Computed density and mean nearest-neighbour distance for crystals of space group P-3m1

For 9 crystals of space group P-3m1, we calculated the density and mean nearest-neighbour distance with PBE, using CP2K, and the results are collected in the table below.

```json
[
  {"crystal": "Ni2Bi3", "density (g/cm³)": 10.4, "mean nearest-neighbour distance (Å)": 2.77},
  {"crystal": "Nb8CN7", "density (g/cm³)": 8.2, "mean nearest-neighbour distance (Å)": 2.21},
  {"crystal": "Nb4Cr2C3", "density (g/cm³)": 7.4, "mean nearest-neighbour distance (Å)": 2.10},
  {"crystal": "NbAlTe2", "density (g/cm³)": 6.2, "mean nearest-neighbour distance (Å)": 2.92},
  {"crystal": "GeSn", "density (g/cm³)": 5.2, "mean nearest-neighbour distance (Å)": 2.67},
  {"crystal": "Na2PtC2", "density (g/cm³)": 4.6, "mean nearest-neighbour distance (Å)": 2.00},
  {"crystal": "Mg2ZnO3", "density (g/cm³)": 4.5, "mean nearest-neighbour distance (Å)": 2.15},
  {"crystal": "CaMg2As2", "density (g/cm³)": 3.3, "mean nearest-neighbour distance (Å)": 2.77},
  {"crystal": "Cs4BiSbCl12", "density (g/cm³)": 3.2, "mean nearest-neighbour distance (Å)": 2.82}
]
```

The density does not follow the mean nearest-neighbour distance in any evident way across this set.

Because PBE usually overestimates volumes slightly, the densities derived from it are slightly too low.